**Table of band gap, electron affinity and ionisation energy for films with (100) faces**

Listed are 7 films with (100) faces with their band gap, electron affinity and ionisation energy, as calculated by r2SCAN+rVV10 in the unnamed plane-wave code.

| crystal | crystal structure | film | band gap (eV) | electron affinity (eV) | ionisation energy (eV) |
|---|---|---|---|---|---|
| TiGeO4(100) | Cmmm | 12.8 Å | 1.990 | 5.95 | 7.9 |
| InTlS2(100) | I4/mcm | 11.6 Å | 1.363 | 4.72 | 6.1 |
| Li3PS4(100) | I-42m | 11.1 Å | 2.638 | 3.35 | 6.0 |
| GaAg2BS4(100) | I-4 | 5.5 Å | 1.810 | 3.79 | 5.6 |
| CuSbS2(100) | Pnma | 15.0 Å | 0.294 | 4.84 | 5.1 |
| Si5C(100) | I-4m2 | 7.1 Å, H-capped | 0.338 | 3.86 | 4.2 |
| Sr3SiO(100) | Pnma | 10.6 Å | 0.204 | 1.75 | 2.0 |

Crystals with a larger band gap tend to have a higher ionisation energy as well, though not without exceptions. The tendency does not hold for Li3PS4(100) compared with TiGeO4(100). With band gap values of 2.638 eV and 1.990 eV, their ionisation energies are 6.0 eV and 7.9 eV, so the ionisation energy of Li3PS4(100) is lower.